Let me start with what is in the table: 10 point defects in crystals that contain aluminium and their density of states near the Fermi level and outward shift of the neighbours, each value from an unnamed-code calculation with r2SCAN+SOC.

\begin{tabular}{lrrrr}
\hline
crystal & crystal structure & defect & DOS within 0.4 eV of the Fermi level (states/eV per atom) & mean outward shift of neighbours (Å) \\
\hline
Sr3NbAl2O9 & P-3m1 & Nb-on-Al antisite, cell of 45 atoms & 0.24 & 0.04 \\
Ti4Al2WC3 & R3m & Ti vacancy (site 1 of 4), cell of 39 atoms & 0.33 & 0.05 \\
Al4Co2CuRu & I4/mmm & Ru vacancy, cell of 31 atoms & 0.37 & 0.00 \\
Al3Rh2Ru & P4/mmm & Ru-on-Al antisite (14-fold site), cell of 24 atoms & 0.40 & 0.01 \\
Al2WMo5 & P-4m2 & W vacancy, cell of 31 atoms & 0.52 & 0.00 \\
Al3Ru4Mo & I4/mmm & Ru-on-Mo antisite, cell of 32 atoms & 0.54 & 0.00 \\
Zr3AlIn2 & P4/mmm & Al-on-Zr antisite (next to 8 In and 4 Zr), cell of 24 atoms & 0.56 & -0.01 \\
La3AlO & Pm-3m & La vacancy, cell of 39 atoms & 0.62 & 0.00 \\
Ti4Al5Ag & P4/mmm & Ti vacancy (site 2 of 2), cell of 39 atoms & 0.62 & -0.03 \\
AlRu & CsCl type & Al vacancy, cell of 31 atoms & 0.81 & -0.08 \\
\hline
\end{tabular}

Of all the crystals here, the Ti vacancy in Ti4Al2WC3 gives the largest outward shift of the neighbours, 0.05 Å, and the Al vacancy in AlRu the smallest outward shift of the neighbours, -0.08 Å. On the whole, outward shift of the neighbours and density of states near the Fermi level pull in opposite directions, in the sense that crystals whose outward shift of the neighbours is larger mostly have a lower density of states near the Fermi level. Not every pair fits. With 0.00 Å, the La vacancy in La3AlO has a larger outward shift of the neighbours than the Al-on-Zr antisite in Zr3AlIn2 (-0.01 Å), and still its density of states near the Fermi level of 0.62 states/eV per atom is higher than that of the Al-on-Zr antisite in Zr3AlIn2, 0.56 states/eV per atom.